### Crystals of four elements and their volume per atom and density

The table holds 10 crystals of four elements. It lists their volume per atom and density. MACE 0.3.16 was used to compute these with MACE-MPA-0. The mean atomic mass is not a calculated result. It follows from the formula.

```
crystal              volume per atom (Å³)  density (g/cm³)  mean atomic mass (u)
Ca2FeSnO6 (P4/mmm)                  12.53              4.6                  35.1
TiCr3Al2C2 (P3m1)                   11.72              5.0                  35.2
Pr2MgSnO6 (P4/mmm)                  12.89              6.7                  52.1
Sc2HfPbO6 (Pmn2_1)                  12.75              7.4                  57.2
LiHf2SbO6 (I-42m)                   13.11              7.4                  58.2
NbW2Mo3C6 (P3m1)                    10.50             10.8                  68.4
Ni2Ru5Si2Ge2 (P3m1)                 13.71              9.1                  74.9
Ba3ZnP2S (P4/mmm)                   33.81              4.0                  81.6
Ge4Te2SeS (P2/m)                    24.12              5.7                  82.1
CoPd2IrGe2 (P4/nmm)                 15.07             11.2                 101.5
```

The volume per atom ranges from 10.50 Å³ to 33.81 Å³. The low end is NbW2Mo3C6. The high end is Ba3ZnP2S. Crystals with a higher mean atomic mass mostly have a larger volume per atom as well. This is a tendency, not a strict rule. NbW2Mo3C6 and Pr2MgSnO6 go against this tendency. NbW2Mo3C6 has the higher mean atomic mass, 68.4 u against 52.1 u. Yet its volume per atom is smaller, 10.50 Å³ against 12.89 Å³. Compare Ba3ZnP2S with Ge4Te2SeS. Their mean atomic masses are close, 81.6 u and 82.1 u. Their volumes per atom are not, 33.81 Å³ and 24.12 Å³.